**Crystals of space group C2/m that contain oxygen: computed Poisson's ratio, maximum zone-centre phonon frequency without LO shift, Debye temperature and mean nearest-neighbour distance**

Using SevenNet 0.13.0 at the SevenNet-l3i5 level, we obtain the Poisson's ratio, maximum zone-centre phonon frequency without LO shift, Debye temperature and mean nearest-neighbour distance of 7 crystals of space group C2/m that contain oxygen, listed in the table.

```json
[
  {"crystal": "Li2Al3CuO6", "Poisson's ratio": 0.2726, "max. phonon at Γ, no LO shift (cm⁻¹)": 715.8, "elastic Debye temperature (K)": 554.0, "mean nearest-neighbour distance (Å)": 1.915},
  {"crystal": "LiAu7O4", "Poisson's ratio": 0.4603, "max. phonon at Γ, no LO shift (cm⁻¹)": 652.3, "elastic Debye temperature (K)": 98.7, "mean nearest-neighbour distance (Å)": 1.985},
  {"crystal": "Sc2CoRuO6", "Poisson's ratio": 0.3387, "max. phonon at Γ, no LO shift (cm⁻¹)": 594.9, "elastic Debye temperature (K)": 373.1, "mean nearest-neighbour distance (Å)": 1.999},
  {"crystal": "GaBiO3", "Poisson's ratio": 0.4155, "max. phonon at Γ, no LO shift (cm⁻¹)": 579.5, "elastic Debye temperature (K)": 217.4, "mean nearest-neighbour distance (Å)": 2.051},
  {"crystal": "TlAu7O4", "Poisson's ratio": 0.4381, "max. phonon at Γ, no LO shift (cm⁻¹)": 598.2, "elastic Debye temperature (K)": 99.3, "mean nearest-neighbour distance (Å)": 2.085},
  {"crystal": "LuY5Ta2O14", "Poisson's ratio": 0.2853, "max. phonon at Γ, no LO shift (cm⁻¹)": 902.2, "elastic Debye temperature (K)": 450.0, "mean nearest-neighbour distance (Å)": 2.103},
  {"crystal": "Mg6ZnO7", "Poisson's ratio": 0.2350, "max. phonon at Γ, no LO shift (cm⁻¹)": 590.9, "elastic Debye temperature (K)": 748.2, "mean nearest-neighbour distance (Å)": 2.123}
]
```

The order by Poisson's ratio is the exact reverse of the order by Debye temperature for every crystal in the table. Among the crystals, Mg6ZnO7 reaches the highest Debye temperature with 748.2 K, while LiAu7O4 shows the lowest Debye temperature with 98.7 K. Whether each crystal can be made lies outside what these calculations show, and some exist only on paper.